We compute the band gaps of 10 crystals that contain tellurium with PBEsol+D3, using GPAW, and collect the results in the table below. The geometries stem from an earlier relaxation at the r2SCAN level. The mean atomic mass does not come from the calculations but follows directly from the formula.

```
crystal       structure  mean atomic mass (u)  band gap (eV)
Hg4Te3Se          P-4m2                 158.0          0.000
GaBi2SbTe6           Cm                 137.5          0.000
GaBiTe3            C2/m                 132.3          0.000
CdCu2PbTe4        I-42m                 119.6          0.000
ZnCd5Te6           P31m                 116.1          0.639
Mg3ZnTe4          P-43m                  81.1          1.796
MgTe        zinc blende                  76.0          2.316
Cs2TeCl6          Fm-3m                  67.3          2.618
Zn4TeSeS2          P3m1                  66.5          0.209
SrTe2O6            Cmcm                  48.8          1.998
```

A higher mean atomic mass mostly goes with a smaller band gap in this set. Mg3ZnTe4 and Zn4TeSeS2 illustrate a departure: the mean atomic mass is 81.1 u for Mg3ZnTe4 and 66.5 u for Zn4TeSeS2, but the band gap of Mg3ZnTe4 (1.796 eV) is larger than that of Zn4TeSeS2 (0.209 eV). Cs2TeCl6 and Zn4TeSeS2 have nearly the same mean atomic mass (67.3 u and 66.5 u) but clearly different band gap (2.618 eV and 0.209 eV).

Such calculations cannot tell whether each crystal is accessible in practice. Some of the structures exist only on paper.